Calculations with LDA in Quantum ESPRESSO have now been completed for 7 sheets that contain phosphorus, and the table presents the resulting mean nearest-neighbour distance and band gap.

\begin{tabular}{lrrr}
\hline
crystal & form & mean nearest-neighbour distance (Å) & band gap (eV) \\
\hline
CdPO3 & single layer & 1.70 & 1.7 \\
BP & 2 layers & 1.84 & 0.3 \\
Cd2SbPO6 & single layer & 1.84 & 0.5 \\
MnPS3 & single layer & 2.12 & 0.0 \\
FeCoPI & single layer & 2.21 & 0.0 \\
MnPSe3 & single layer & 2.30 & 0.0 \\
MnPTe3 & single layer & 2.50 & 0.0 \\
\hline
\end{tabular}

The mean nearest-neighbour distance ranges from 1.70 Å for CdPO3 to 2.50 Å for MnPTe3. Where the mean nearest-neighbour distance is larger, the band gap is usually smaller.